### On the band gaps of crystals that contain oxygen

The band gaps of 10 crystals that contain oxygen were calculated with PBE+rVV10L by means of VASP. The values are reported in the table below. The structures used here had previously been relaxed with PBEsol. It should be borne in mind that the mean atomic mass is determined by the chemical formula alone and was not calculated.

| crystal | band gap (eV) | mean atomic mass (u) |
|---|---|---|
| SiO2 (P4_12_12) | 5.48 | 20.03 |
| HfSiGeO6 (P2) | 4.24 | 41.69 |
| SiGeN2O (Cc) | 3.82 | 28.95 |
| YNbO4 (Pmn2_1) | 2.77 | 40.97 |
| SiO2 (fluorite) | 1.99 | 20.03 |
| Ti2SiPbO6 (P4/mmm) | 1.55 | 42.70 |
| CdSnO3 (R-3) | 1.16 | 55.82 |
| CoHgPt2O4 (P2/m) | 0.00 | 89.21 |
| ZrTi2PbO6 (P4/mmm) | 0.00 | 49.02 |
| CoSnO3 (R-3) | 0.00 | 45.13 |

- When the 5 crystals that contain silicon are taken separately, their band gaps average 3.42 eV. The other crystals average 0.79 eV.
- Crystals with a larger band gap tend to have a lower mean atomic mass.
- An exception is provided by HfSiGeO6 and SiO2 (fluorite). The band gap is larger for HfSiGeO6, at 4.24 eV compared with 1.99 eV, yet the mean atomic mass of HfSiGeO6 is higher, at 41.69 u compared with 20.03 u.